### Computed volume per atom and formation energy for crystals of space group Pbam

The table holds 16 crystals of space group Pbam. It lists their volume per atom and formation energy. VASP was used to compute these with PBE. The mean atomic mass does not come from the calculations. The formula fixes it.

| crystal | volume per atom (Å³) | formation energy (eV/atom) | mean atomic mass (u) |
|---|---|---|---|
| HoVB4 | 9.9 | −0.722 | 43.2 |
| Dy2MnS5 | 19.1 | −1.761 | 67.5 |
| Pr5V2As6 | 25.3 | −0.994 | 96.6 |
| PrMnB4 | 10.4 | −0.468 | 39.8 |
| Tm5Tl2Ni2 | 23.4 | −0.356 | 152.3 |
| TmVP4 | 17.8 | −0.520 | 57.3 |
| SmVP4 | 17.7 | −0.527 | 54.2 |
| Pr5In4Co2 | 26.0 | −0.368 | 116.5 |
| YCrB3C | 9.3 | −0.446 | 30.9 |
| Sc5In4Co2 | 20.0 | −0.455 | 72.9 |
| Sc2Ni2PtSi2 | 14.8 | −0.886 | 65.5 |
| Dy5In4Ni2 | 23.4 | −0.535 | 126.3 |
| NdFeB3C | 10.0 | −0.280 | 40.8 |
| ScMnB3C | 8.4 | −0.495 | 24.1 |
| Dy2CdCo2 | 19.8 | −0.210 | 111.1 |
| La5Ni2Sn4 | 26.8 | −0.658 | 117.0 |

Dy2CdCo2 has the highest formation energy in the table, at −0.210 eV/atom. Dy2MnS5 has the lowest, at −1.761 eV/atom. The volume per atom does not follow the formation energy in any clear way here.